**Table of formation energy, density and mean nearest-neighbour distance for crystals of space group I4mm that contain silicon**

This table lists the formation energy, density and mean nearest-neighbour distance of 6 crystals of space group I4mm that contain silicon, calculated with PBEsol in GPAW.

<table>
<tr><th>crystal</th><th>formation energy (eV/atom)</th><th>density (g/cm³)</th><th>mean nearest-neighbour distance (Å)</th></tr>
<tr><td>CoNiRuSi6</td><td>-0.4626</td><td>5.316</td><td>2.3264</td></tr>
<tr><td>InPdSi</td><td>-0.1659</td><td>7.891</td><td>2.6808</td></tr>
<tr><td>CoPdRuSi6</td><td>-0.4038</td><td>5.587</td><td>2.3661</td></tr>
<tr><td>NaIrSi3</td><td>-0.2719</td><td>5.954</td><td>2.5098</td></tr>
<tr><td>PtMoSi</td><td>-0.2781</td><td>12.465</td><td>2.5522</td></tr>
<tr><td>CoPtRuSi6</td><td>-0.4662</td><td>6.698</td><td>2.3683</td></tr>
</table>

Among these, InPdSi has the highest formation energy (-0.1659 eV/atom) and CoPtRuSi6 has the lowest formation energy (-0.4662 eV/atom). The formation energy and the mean nearest-neighbour distance mostly move together, so a higher formation energy usually means a larger mean nearest-neighbour distance. Not every pair fits. The formation energy of CoNiRuSi6 is higher than that of CoPtRuSi6 (-0.4626 eV/atom against -0.4662 eV/atom), and still the mean nearest-neighbour distance of CoNiRuSi6 is smaller (2.3264 Å against 2.3683 Å).